**Survey of degree of spin polarisation near the Fermi level and maximum atomic spin moment across crystals of four elements**

Calculations with WC in Quantum ESPRESSO 7.5 provided the degree of spin polarisation near the Fermi level and maximum atomic spin moment of 12 crystals of four elements, which are presented in the following table. Structural relaxation was carried out beforehand with a different method, PBEsol. The mean atomic mass requires no calculation of the kind reported here, since it is fixed by the chemical formula.

| crystal | structure | mean atomic mass (u) | degree of spin polarisation (%) | max. spin moment of an atom (μB) |
|---|---|---|---|---|
| MnCoNi2B4 | Pm | 34.3 | 2.52 | 0.488 |
| CoRu3Si3Ge | Pm | 64.9 | 0.12 | 0.374 |
| CoPtIrRu | P4mm | 136.8 | 29.68 | 1.548 |
| SrLiMnAs2 | I-4m2 | 59.9 | 21.87 | 3.397 |
| KVCuN2 | P-4m2 | 36.3 | 45.17 | 0.685 |
| Li2NbOsO6 | R-3 | 39.3 | 46.84 | 0.820 |
| FeAg2GeTe4 | I-42m | 106.8 | 32.28 | 2.784 |
| Ti4FeCuIr2 | R-3m | 86.9 | 30.35 | 0.916 |
| MnCoPdPt | P4mm | 103.8 | 59.55 | 3.650 |
| CoRu3Si2Ge2 | Pm | 70.4 | 7.54 | 0.539 |
| SrMnAuAs2 | I-4m2 | 97.9 | 54.31 | 3.647 |
| MnFeCoPd | P4mm | 69.0 | 23.55 | 2.666 |

With a degree of spin polarisation near the Fermi level of 59.55 %, MnCoPdPt stands at the top of the set. CoRu3Si3Ge stands at the bottom, with 0.12 %. The data suggest a general tendency: where the degree of spin polarisation near the Fermi level is higher, the maximum atomic spin moment is usually larger too. One departure from the trend concerns KVCuN2 and SrLiMnAs2. With 45.17 % against 21.87 %, KVCuN2 has the higher degree of spin polarisation near the Fermi level, but its maximum atomic spin moment (0.685 μB) is smaller than that of SrLiMnAs2 (3.397 μB). The mean degree of spin polarisation near the Fermi level is 12.45 % for the 3 entries that contain ruthenium and 35.16 % for all other entries.